Here 7 films with (001) faces appear with their band gap, electron affinity and ionisation energy, each computed with vdW-DF-cx using SIESTA 5.4.2. A relaxation with PBE provides the crystal structures used here.

| crystal | crystal structure | film | band gap (eV) | electron affinity (eV) | ionisation energy (eV) |
|---|---|---|---|---|---|
| ZrO2(001) | – | 14 Å, O at the surface | 2.9 | 2.71 | 5.7 |
| Si2Ge(001) | C2/m | 19.2 Å, H-capped | 0.8 | 3.71 | 4.5 |
| Si(001) | diamond | 8.2 Å, H-capped | 1.5 | 3.72 | 5.2 |
| SiGeO4(001) | P2_1/c | 4.7 Å | 4.1 | 4.00 | 8.1 |
| Zr5S2O8(001) | – | 14 Å, S at the surface | 2.1 | 4.58 | 6.6 |
| Zr5Se2O8(001) | – | 14 Å, Se at the surface | 1.6 | 4.60 | 6.2 |
| ScAl2InO6(001) | P2_1/c | 10.3 Å | 1.7 | 5.30 | 7.0 |

Crystals with a larger band gap mostly have a higher ionisation energy as well. Compare ZrO2(001) with ScAl2InO6(001): ZrO2(001) has the larger band gap (2.9 eV versus 1.7 eV) but the lower ionisation energy (5.7 eV versus 7.0 eV).